# Degree of spin polarisation near the Fermi level and net spin moment per atom: values for crystals that contain tin

The following entries cover 12 crystals that contain tin. Their degree of spin polarisation near the Fermi level and net spin moment per atom are calculated values, obtained with revTPSS in VASP. The crystal structures had previously been relaxed with PBEsol.

```
crystal             degree of spin polarisation (%)  net moment per atom (μB)
Ti3Fe3Sn2 (P-6m2)                               2.1                     0.555
Fe3Sn (P6_3/mmc)                                5.2                     1.716
Y2NiSnO6 (P4/mmm)                               9.6                     0.176
TiNbSn2O6 (P4/mmm)                             10.0                     0.044
Cr4AlSnC2 (P-6m2)                              14.8                     0.142
Mn3Fe3Sn2 (P-6m2)                              15.1                     1.431
MnNi2Sn (Heusler)                              25.8                     1.025
Cr3Fe3Sn2 (P-6m2)                              27.2                     0.888
Fe3Ni3Sn2 (P-6m2)                              39.4                     0.934
La2NiSnO6 (P4/mmm)                             49.8                     0.179
Co5AuSn2 (Amm2)                                49.8                     0.718
Mn3Co3Sn2 (P-4m2)                              70.2                     1.570
```

The net spin moment per atom and the degree of spin polarisation near the Fermi level show no clear relation in this table. The net spin moments per atom of Y2NiSnO6 and La2NiSnO6, 0.176 μB and 0.179 μB, are nearly equal, whereas their degrees of spin polarisation near the Fermi level, 9.6 % and 49.8 %, are distinctly apart. Of the crystals listed, Mn3Co3Sn2 has the highest degree of spin polarisation near the Fermi level, at 70.2 %, and Ti3Fe3Sn2 the lowest, at 2.1 %.